Calculated densities of states at the Fermi level for crystals with the cubic Laves structure

The densities of states at the Fermi level shown here for 6 crystals with the cubic Laves structure were obtained by calculation, with optB88-vdW as the method and VASP as the program. Unlike the other columns, the mean atomic mass needs no calculation beyond the chemical formula.

```
crystal  DOS at the Fermi level (states/eV per atom)  mean atomic mass (u)
ZrZn2                                           1.59                  74.0
MgZn2                                           0.25                  51.7
HfNi2                                           0.64                  98.6
HfCo2                                           1.40                  98.8
HfIr2                                           0.93                 187.6
TaZn2                                           0.39                 103.9
```

If we set the density of states at the Fermi level against the mean atomic mass, no clear pattern emerges for these crystals. The density of states at the Fermi level spans from 0.25 states/eV per atom for MgZn2 up to 1.59 states/eV per atom for ZrZn2.